I calculated the band gap, density and mean nearest-neighbour distance of 9 crystals of space group Cm with PW91 in SIESTA, and the results are in the table below. Unlike the other columns, the mean atomic mass was not calculated but taken from the formula.

```
crystal    band gap (eV)  density (g/cm³)  mean nearest-neighbour distance (Å)  mean atomic mass (u)
ScAl3O6            4.097            3.491                                1.828                    22
HfTi3O8            2.763            4.855                                1.882                    38
ScGa3O6            2.374            5.000                                1.907                    35
ScIn3O6            1.377            5.956                                2.103                    49
SiGe               0.222            3.743                                2.420                    50
Hf2TiNbO8          0.000            6.182                                1.952                    52
TiCrCN             0.000            5.569                                2.088                    31
Zr3Hf3N4           0.000            9.988                                2.248                    87
ZrTi7N4            0.000            5.150                                2.089                    40
```

In the series ScAl3O6 4.097 eV, ScGa3O6 2.374 eV, ScIn3O6 1.377 eV, only one element changes, moving down a group of the periodic table, and the band gap falls at every step. As a rule, a higher density goes with a smaller band gap in this table, with some exceptions. Compare ScGa3O6 and SiGe: the density is higher for ScGa3O6 (5.000 g/cm³, against 3.743 g/cm³), but the band gap is larger (2.374 eV, against 0.222 eV).

The band gaps here come from PW91, and those are usually smaller than measured ones.